### Band gaps computed for crystals that contain indium

For 15 crystals that contain indium, the band gaps were calculated at the HSE06 level using VASP 6.6.1. The results are collected in the following table. These calculations start from structures relaxed with r2SCAN. Note on the columns: the mean atomic mass is obtained from the formula, not from the calculations.

| crystal | structure | band gap (eV) | mean atomic mass (u) |
|---|---|---|---|
| Sc2Al3InN6 | C2/m | 3.27 | 30.81 |
| GaInO3 | C2/m | 3.10 | 46.51 |
| InAlN2 | Pna2_1 | 2.79 | 42.45 |
| InAlN2 | I-42d | 2.55 | 42.45 |
| Sc2InN3 | P-3m1 | 2.14 | 41.13 |
| GaInN2 | I-42d | 1.50 | 53.14 |
| AlGa2InAs4 | P-42m | 1.29 | 72.62 |
| In2CdSnAsP3 | Cm | 1.03 | 78.58 |
| AlGaIn2Sb2As2 | Pmm2 | 0.73 | 89.96 |
| Ga2InSbAsP | Pmm2 | 0.52 | 80.32 |
| AlIn2BSb4 | Pmm2 | 0.40 | 94.31 |
| LaInN2 | P4/mmm | 0.00 | 70.44 |
| InPd3 | Cu3Au type | 0.00 | 108.52 |
| In2BiSb | P-4m2 | 0.00 | 140.09 |
| Nb6InSn | Pm-3 | 0.00 | 98.87 |

For the 6 entries that contain nitrogen, the band gap averages 2.04 eV. For all other entries it averages 0.79 eV. The mean atomic mass and the band gap tend to run in opposite directions: where the mean atomic mass is higher, the band gap is usually smaller. The trend does not hold for every pair. AlGaIn2Sb2As2 has the higher mean atomic mass (89.96 u against 70.44 u), yet its band gap is larger than that of LaInN2 (0.73 eV against 0.00 eV). These results say nothing about whether each crystal can be made, and some of the crystals are known only from calculations.